# Maximum shift of a host atom and defect formation energy of hafnium vacancies

The table below lists maximum shift of a host atom and defect formation energy for 8 hafnium vacancies, calculated with MACE-MPA-0+D3(BJ) in MACE 0.3.16.

```json
[
  {"crystal": "Hf2CoAuSn2", "crystal structure": "R3m", "defect": "Hf vacancy (4-fold site), cell of 23 atoms", "max. shift of a host atom (Å)": 0.15, "defect formation energy (eV)": 2.65},
  {"crystal": "HfNCl", "crystal structure": "R-3m", "defect": "Hf vacancy, +1.6% biaxial strain in the (0001) plane, cell of 23 atoms", "max. shift of a host atom (Å)": 0.21, "defect formation energy (eV)": 10.76},
  {"crystal": "Zr3Hf3N8", "crystal structure": "Imm2", "defect": "Hf vacancy (6-fold site), cell of 27 atoms", "max. shift of a host atom (Å)": 0.24, "defect formation energy (eV)": 10.08},
  {"crystal": "ZrHf3O8", "crystal structure": "Amm2", "defect": "Hf vacancy (site 1 of 2), cell of 23 atoms", "max. shift of a host atom (Å)": 0.32, "defect formation energy (eV)": 16.82},
  {"crystal": "Zr3HfO8", "crystal structure": "P-4m2", "defect": "Hf vacancy, cell of 47 atoms", "max. shift of a host atom (Å)": 0.43, "defect formation energy (eV)": 16.07},
  {"crystal": "ZrHfO4", "crystal structure": "Pc", "defect": "Hf vacancy, cell of 23 atoms", "max. shift of a host atom (Å)": 0.81, "defect formation energy (eV)": 16.32},
  {"crystal": "HfSnSe2S2", "crystal structure": "P3m1", "defect": "Hf vacancy, −3.6% biaxial strain in the (0001) plane, cell of 23 atoms", "max. shift of a host atom (Å)": 1.03, "defect formation energy (eV)": 6.54},
  {"crystal": "HfSe2", "crystal structure": "CdI2 type", "defect": "Hf vacancy, −0.5% biaxial strain in the (0001) plane, cell of 26 atoms", "max. shift of a host atom (Å)": 1.08, "defect formation energy (eV)": 2.07}
]
```

Of all entries, the Hf vacancy in ZrHf3O8 shows the highest defect formation energy and the Hf vacancy in HfSe2 the lowest: 16.82 eV against 2.07 eV. The data show no consistent pattern between maximum shift of a host atom and defect formation energy. Averaged over the 3 crystals that contain oxygen, defect formation energy is 16.40 eV. Over the other crystals it is 6.42 eV. Only neutral defects are considered. The atoms involved are exchanged with the pure elements.